Point defects in crystals that contain tungsten: calculated maximum shift of a host atom, defect formation energy and density of states near the Fermi level

Using GPAW at the PBE level, the maximum shift of a host atom, defect formation energy and density of states near the Fermi level were computed for 8 point defects in crystals that contain tungsten, and the table below reports them.

| crystal | crystal structure | defect | max. shift of a host atom (Å) | defect formation energy (eV) | DOS within 0.4 eV of the Fermi level (states/eV per atom) |
|---|---|---|---|---|---|
| WSiC2 | P6_3mc | Si-on-C antisite (next to 3 Si and 1 W), cell of 32 atoms | 0.6 | 2.444 | 0.436 |
| WSi2 | I4/mmm | F interstitial, cell of 28 atoms | 0.4 | 3.757 | 0.187 |
| W2MoSi6 | Fmmm | C interstitial, cell of 28 atoms | 0.2 | 4.405 | 0.180 |
| Al12W | Im-3 | B interstitial, cell of 27 atoms | 0.2 | 0.943 | 0.296 |
| W2MoSi5Ge | Cm | Si vacancy (next to 1 Ge, 1 Mo, 4 Si and 4 W), cell of 26 atoms | 0.1 | 2.501 | 0.361 |
| W3Si4Ge2 | Fmm2 | W vacancy (next to 2 Ge and 8 Si), cell of 26 atoms | 0.1 | 2.723 | 0.197 |
| W3MoSi8 | P2/m | W vacancy (site 2 of 2), cell of 23 atoms | 0.1 | 3.024 | 0.122 |
| Ta7W | Im-3m | Ta-on-W antisite, cell of 32 atoms | 0.0 | 0.009 | 1.214 |

Comparing the columns shows that a lower density of states near the Fermi level mostly accompanies a higher defect formation energy, even if the pattern has exceptions. Not every pair fits the tendency. The defect formation energy of the Si-on-C antisite in WSiC2 (2.444 eV) is higher than that of the B interstitial in Al12W (0.943 eV), but the density of states near the Fermi level of the Si-on-C antisite in WSiC2, 0.436 states/eV per atom, is higher than the 0.296 states/eV per atom found for the B interstitial in Al12W. The 3 crystals that contain molybdenum have a mean defect formation energy of 3.310 eV, while the remaining crystals average 1.975 eV. Each defect is neutral, and its energy is for atoms exchanged with the pure elements.